Listing of mean nearest-neighbour distance, net spin moment per atom and density for crystals of space group I4/mmm that contain iron

Runs with PBE in Quantum ESPRESSO give the mean nearest-neighbour distance, net spin moment per atom and density of 12 crystals of space group I4/mmm that contain iron shown below. Mean atomic masses come from the chemical formulas, not from the calculations.

\begin{tabular}{lrrrr}
\hline
crystal & mean nearest-neighbour distance (Å) & net moment per atom (μB) & density (g/cm³) & mean atomic mass (u) \\
\hline
Ga2FeNi5N2 & 2.05 & 0.21 & 7.89 & 51.7 \\
Fe2NiO3 & 2.08 & 1.43 & 6.28 & 36.4 \\
SrCaFe2O4 & 2.10 & 0.79 & 4.92 & 37.9 \\
Fe & 2.42 & 0.00 & 8.60 & 55.8 \\
FeCo2 & 2.46 & 1.95 & 8.59 & 57.9 \\
Fe2Ni & 2.50 & 1.91 & 8.19 & 56.8 \\
Fe2Ni3 & 2.51 & 1.43 & 8.52 & 57.6 \\
FeCo2Pt2 & 2.51 & 1.43 & 14.30 & 112.8 \\
Fe3Pt2 & 2.53 & 1.82 & 13.73 & 111.5 \\
Fe2Ni5Ir & 2.54 & 1.23 & 10.57 & 74.7 \\
K3Fe2Cl7 & 2.66 & 0.67 & 2.55 & 39.8 \\
Fe2Au3 & 2.74 & 1.21 & 14.81 & 140.5 \\
\hline
\end{tabular}

A higher mean atomic mass mostly goes with a larger mean nearest-neighbour distance. Not every pair follows the rule. The mean atomic mass of FeCo2 is higher than that of K3Fe2Cl7, 57.9 u against 39.8 u, yet its mean nearest-neighbour distance, 2.46 Å, is smaller than that of K3Fe2Cl7, 2.66 Å. The mean nearest-neighbour distance ranges from 2.05 Å for Ga2FeNi5N2 to 2.74 Å for Fe2Au3.